For 9 films that contain oxygen, we calculated the ionisation energy, surface energy, electron affinity and band gap with r2SCAN+D3(BJ), using the unnamed plane-wave code. The results are collected in the following table.

| crystal | crystal structure | film | ionisation energy (eV) | surface energy (J/m²) | electron affinity (eV) | band gap (eV) |
|---|---|---|---|---|---|---|
| Mg2V2O7(110) | C2/m | 5.0 Å | 7.86 | 0.809 | 4.67 | 3.2 |
| LiSbO3(11-20) | R-3 | 7.8 Å | 7.66 | 1.653 | 4.96 | 2.7 |
| ZrHfO4(100) | Pmmn | 3.6 Å | 6.41 | 1.259 | 2.23 | 4.2 |
| KLaHf2O6(100) | I-42m | 8.5 Å | 6.14 | 1.503 | 2.00 | 4.1 |
| Y2ScAlO6(11-20) | P-6m2 | 3.5 Å | 6.11 | 1.256 | 2.01 | 4.1 |
| Rh2O3(0001) | R-3c | 14.0 Å | 5.09 | 1.865 | 4.36 | 0.7 |
| ScGaCu2O4(11-20) | P-3m1 | 6.2 Å | 4.47 | 1.249 | 3.12 | 1.4 |
| CuScO2(11-20) | P6_3/mmc | 6.5 Å | 4.32 | 1.362 | 1.80 | 2.5 |
| ScInCu2O4(11-20) | P-3m1 | 4.9 Å | 4.28 | 1.369 | 3.61 | 0.7 |

Among the entries, 3 crystals contain copper. Their band gap averages 1.5 eV, and that of the other crystals 3.2 eV. Crystals with a larger band gap mostly have a higher ionisation energy as well. Y2ScAlO6(11-20) and LiSbO3(11-20) go against this tendency. With a band gap of 4.1 eV, Y2ScAlO6(11-20) is above LiSbO3(11-20) (2.7 eV), while the ionisation energy of Y2ScAlO6(11-20), 6.11 eV, is lower than that of LiSbO3(11-20), 7.66 eV.